Outward shift of the neighbours, maximum shift of a host atom and maximum gap near the Fermi level of point defects in crystals that contain silver

Listed below are 6 point defects in crystals that contain silver together with their outward shift of the neighbours, maximum shift of a host atom and maximum gap near the Fermi level. These quantities were computed at the GFN1-xTB level, and tblite was used for all calculations.

| crystal | crystal structure | defect | mean outward shift of neighbours (Å) | max. shift of a host atom (Å) | max. gap near the Fermi level (eV) |
|---|---|---|---|---|---|
| CuAg3I4 | P-43m | Cu vacancy, cell of 31 atoms | 0.0 | 0.04 | 2.9 |
| Cu3AgBr4 | P-42m | Ag vacancy, −2% biaxial strain in the (001) plane, cell of 31 atoms | -0.2 | 0.17 | 2.3 |
| Ag2BrCl | R-3m | Cl vacancy, −1.5% biaxial strain in the (0001) plane, cell of 27 atoms | 0.7 | 0.79 | 1.5 |
| AgBr | rock salt | Br vacancy, cell of 31 atoms | -0.8 | 0.82 | 1.7 |
| AgCl | Immm | Cl vacancy, +3% biaxial strain in the (110) plane, cell of 31 atoms | -0.7 | 0.90 | 1.5 |
| Ag4Br3Cl | Pm-3m | Br vacancy, cell of 31 atoms | -0.8 | 0.98 | 1.6 |

The smallest maximum shift of a host atom is obtained for the Cu vacancy in CuAg3I4, with 0.04 Å, and the largest for the Br vacancy in Ag4Br3Cl, with 0.98 Å. A larger maximum shift of a host atom is generally accompanied by a smaller outward shift of the neighbours, although the trend is not strict. A deviation is observed for the Cl vacancy in Ag2BrCl compared with the Cu vacancy in CuAg3I4. Its maximum shift of a host atom is larger (0.79 Å against 0.04 Å), but its outward shift of the neighbours (0.7 Å) is larger than that of the Cu vacancy in CuAg3I4 (0.0 Å). The mean maximum shift of a host atom amounts to 0.89 Å for the 3 crystals that contain chlorine and to 0.34 Å for the others.